**Defect formation energy and maximum shift of a host atom of point defects in crystals that contain bismuth from calculation**

For 8 point defects in crystals that contain bismuth, we calculated the defect formation energy and maximum shift of a host atom with PET-OMAD-S+D3(BJ), using UPET. The results are given below.

\begin{tabular}{lrrrr}
\hline
crystal & crystal structure & defect & defect formation energy (eV) & max. shift of a host atom (Å) \\
\hline
BiSb3Te6 & R3m & Te vacancy (site 4 of 6), cell of 29 atoms & 1.5 & 0.175 \\
Bi3Te2Se & P3m1 & Se-on-Bi antisite (site 6 of 6), cell of 36 atoms & -0.2 & 0.066 \\
BiSbTe2Se & R3m & Te interstitial, cell of 36 atoms & 2.1 & 1.586 \\
Bi6TeSe5 & P3m1 & Se-on-Bi antisite (site 1 of 6), cell of 36 atoms & -0.4 & 0.057 \\
PbBi4Te7 & P-3m1 & Pb-on-Bi antisite (site 1 of 2), cell of 36 atoms & -0.1 & 0.045 \\
BiSb3Te5Se & Cm & Sb-on-Te antisite (site 2 of 5), cell of 30 atoms & 0.4 & 0.100 \\
SnBiSbTe4 & – & Te vacancy (next to 3 Sb and 3 Sn), sheet, cell of 27 atoms & 1.8 & 0.478 \\
BiSb3Te4S2 & R3m & S-on-Te antisite (site 3 of 4), cell of 30 atoms & -0.3 & 0.161 \\
\hline
\end{tabular}

The maximum shift of a host atom spans from 0.045 Å for the Pb-on-Bi antisite in PbBi4Te7 to 1.586 Å for the Te interstitial in BiSbTe2Se. Where the defect formation energy is higher, the maximum shift of a host atom is usually larger too. The Pb-on-Bi antisite in PbBi4Te7 departs from this trend. Its defect formation energy is higher than that of the S-on-Te antisite in BiSb3Te4S2 (-0.1 eV against -0.3 eV), yet its maximum shift of a host atom is smaller (0.045 Å against 0.161 Å). Separating the 5 crystals that contain antimony from the rest gives a mean maximum shift of a host atom of 0.500 Å for this group and 0.056 Å for the remainder.